Here are 21 crystals of space group P4/mmm. We calculated their mean nearest-neighbour distance and density with PBEsol, using VASP.

```json
[
  {"crystal": "CaZrSeO2", "mean nearest-neighbour distance (Å)": 2.3483, "density (g/cm³)": 4.43},
  {"crystal": "TiNiSi4", "mean nearest-neighbour distance (Å)": 2.3850, "density (g/cm³)": 4.20},
  {"crystal": "Ni3PtSi4", "mean nearest-neighbour distance (Å)": 2.4609, "density (g/cm³)": 8.50},
  {"crystal": "W3MoS12", "mean nearest-neighbour distance (Å)": 2.3154, "density (g/cm³)": 4.30},
  {"crystal": "YInN2", "mean nearest-neighbour distance (Å)": 2.3847, "density (g/cm³)": 7.09},
  {"crystal": "Ti2Ru3W", "mean nearest-neighbour distance (Å)": 2.6208, "density (g/cm³)": 11.33},
  {"crystal": "Cs2SnPbBrCl5", "mean nearest-neighbour distance (Å)": 3.0146, "density (g/cm³)": 3.98},
  {"crystal": "Li2SnPbI6", "mean nearest-neighbour distance (Å)": 3.3133, "density (g/cm³)": 3.93},
  {"crystal": "BaZnCd2O4", "mean nearest-neighbour distance (Å)": 2.2856, "density (g/cm³)": 6.75},
  {"crystal": "In4BrCl3", "mean nearest-neighbour distance (Å)": 3.2478, "density (g/cm³)": 5.02},
  {"crystal": "SnPb3Te4", "mean nearest-neighbour distance (Å)": 3.1881, "density (g/cm³)": 7.89},
  {"crystal": "Mn4Co4CN", "mean nearest-neighbour distance (Å)": 1.9994, "density (g/cm³)": 7.80},
  {"crystal": "Ti2InS4I", "mean nearest-neighbour distance (Å)": 2.4596, "density (g/cm³)": 3.73},
  {"crystal": "NaLaSn2O6", "mean nearest-neighbour distance (Å)": 2.1751, "density (g/cm³)": 6.23},
  {"crystal": "La2AsN", "mean nearest-neighbour distance (Å)": 2.8698, "density (g/cm³)": 6.40},
  {"crystal": "K2AlF5", "mean nearest-neighbour distance (Å)": 2.0553, "density (g/cm³)": 2.58},
  {"crystal": "InAg2Sb", "mean nearest-neighbour distance (Å)": 3.0611, "density (g/cm³)": 9.04},
  {"crystal": "ZnCuO2", "mean nearest-neighbour distance (Å)": 2.1078, "density (g/cm³)": 7.08},
  {"crystal": "Na3Ag2", "mean nearest-neighbour distance (Å)": 3.0780, "density (g/cm³)": 3.94},
  {"crystal": "Mn6ZnInC2", "mean nearest-neighbour distance (Å)": 2.0613, "density (g/cm³)": 7.93},
  {"crystal": "Cs2AgSbI6", "mean nearest-neighbour distance (Å)": 3.1549, "density (g/cm³)": 5.00}
]
```

In this set of crystals, the mean nearest-neighbour distance and the density don't show a clear connection. Compare Cs2SnPbBrCl5 and InAg2Sb. The mean nearest-neighbour distance is almost the same, 3.0146 Å and 3.0611 Å. The density isn't: 3.98 g/cm³ against 9.04 g/cm³. For the mean nearest-neighbour distance, the two ends are Li2SnPbI6 at 3.3133 Å and Mn4Co4CN at 1.9994 Å.